Change in volume per atom and distance to the site's neighbours of iodine-doped crystals

This table holds change in volume per atom and distance to the site's neighbours for 13 iodine-doped crystals. The values come from MACE-MPA-0+D3(BJ) calculations run in MACE.

| crystal | crystal structure | defect | change in volume (%) | mean distance to neighbours (Å) |
|---|---|---|---|---|
| Ga4SeS3 | P3m1 | I-doped, cell of 32 atoms | 0.42 | 2.7208 |
| Zn2TeSe | Pm | I-doped, cell of 24 atoms | 0.56 | 2.8220 |
| CdTe | zinc blende | I-doped, cell of 32 atoms | 0.58 | 3.0879 |
| Bi2Te3 | R-3m | I-doped, cell of 35 atoms | 0.86 | 3.2578 |
| Mg2GaCuSe4 | I-42m | I-doped, cell of 40 atoms | 1.28 | 2.8416 |
| Al4TeSe2S | P3m1 | I-doped, cell of 32 atoms | 1.31 | 2.7913 |
| W3MoSe8 | P-6m2 | I-doped, cell of 36 atoms | 1.47 | 2.7579 |
| CdS | wurtzite | I-doped, cell of 48 atoms | 1.56 | 2.9813 |
| W4SeS7 | P3m1 | I-doped, cell of 48 atoms | 1.62 | 2.7179 |
| GaSBr | Pmmn | I-doped, cell of 24 atoms | 1.99 | 2.7254 |
| WSe2 | P6_3/mmc | I-doped, cell of 24 atoms | 2.71 | 2.7812 |
| ZrHf3Se3S5 | Pm | I-doped, cell of 24 atoms | 3.10 | 2.9470 |
| Mo4Se7S | R3m | I-doped, cell of 24 atoms | 3.63 | 2.7464 |

For these crystals, the change in volume per atom and the distance to the site's neighbours show no evident connection. The 9 crystals that contain selenium have a mean distance to the site's neighbours of 2.7918 Å. The others average 3.0131 Å. The distance to the site's neighbours ranges from 2.7179 Å for I-doped W4SeS7 up to 3.2578 Å for I-doped Bi2Te3.